## Calculated bulk modulus and effective electron mass of crystals that contain aluminium

Each row of the table belongs to one of 15 crystals that contain aluminium and gives bulk modulus and effective electron mass, calculated with PBEsol in VASP 6.6.1.

\begin{tabular}{lrrr}
\hline
crystal & structure & bulk modulus (GPa) & electron mass (mₑ) \\
\hline
ScAlGa2N4 & P2/m & 230.03 & 0.29 \\
YAl4N5 & I4/m & 220.85 & 0.39 \\
AlGaIn2N4 & P-42m & 162.37 & 0.11 \\
Al2GaIn3N6 & P3m1 & 159.37 & 0.10 \\
AlF3 & ReO3 type & 131.87 & 0.54 \\
ZrAlAu & half-Heusler & 128.64 & 0.30 \\
ScAlO3 & P3m1 & 97.25 & 0.45 \\
AlAuS2 & R-3m & 86.38 & 0.30 \\
Al2SbAs & Cm & 73.34 & 0.10 \\
GaAlAs2 & Pmc2\_1 & 70.97 & 0.09 \\
Al3BiO6 & C2 & 70.56 & 0.65 \\
Al7Sb2As4P & R3m & 66.82 & 0.34 \\
Al3In2As5 & Imm2 & 65.02 & 0.06 \\
Al4Sb3As & Amm2 & 57.08 & 0.11 \\
AlAsO4 & P3\_221 & 30.19 & 0.50 \\
\hline
\end{tabular}

No clear link between the effective electron mass and the bulk modulus can be seen here. On average, the bulk modulus is 193.16 GPa for the 4 crystals that contain nitrogen and 79.83 GPa for the others. Of the crystals in the table, ScAlGa2N4 has the highest bulk modulus, 230.03 GPa, and AlAsO4 the lowest bulk modulus, 30.19 GPa.